The table below lists mean nearest-neighbour distance and surface energy for 18 films that contain manganese, calculated with PET-OMat-S in UPET 0.3.1.

```
crystal,crystal structure,film,mean nearest-neighbour distance (Å),surface energy (J/m²)
Na2MnN2(11-20),P-3m1,8.9 Å,2.010,-0.21
Ba2MnO3(001),C2/c,12.7 Å,2.238,0.60
MnPBr(100),Pca2_1,8.8 Å,2.294,-0.13
MnFe2(0001),P-3m1,9.5 Å,2.321,2.76
MnCoSi(010),Pnma,7.2 Å,2.325,2.44
Mn2HgS3(100),Imm2,6.1 Å,2.389,0.39
Mn2Fe3(010),Fmmm,7.8 Å,2.398,2.41
MnFe2Co(010),Imm2,6.0 Å,2.400,2.46
MnCo2(0001),CdI2 type,17.8 Å,2.407,2.16
TiVMnFe(110),P4mm,8.1 Å,2.411,2.61
VMn(110),CsCl type,8.0 Å,2.438,2.95
MnFeGe4(100),I422,11.7 Å,2.470,1.27
MnNi2Sn(110),Heusler,6.3 Å,2.541,1.29
LaMnSi2(001),Cmcm,10.0 Å,2.552,1.28
Mn3Ge(111),Cu3Au type,6.2 Å,2.558,1.70
MnTe2(001),Fd-3m,8.2 Å,2.636,0.27
MnPt3(111),Cu3Au type,11.3 Å,2.742,1.56
MnCrTe2(110),P4/mmm,11.5 Å,2.816,0.26
```

The largest mean nearest-neighbour distance in the table belongs to MnCrTe2(110) (2.816 Å), the smallest to Na2MnN2(11-20) (2.010 Å). In this table I see no clear relation between surface energy and mean nearest-neighbour distance.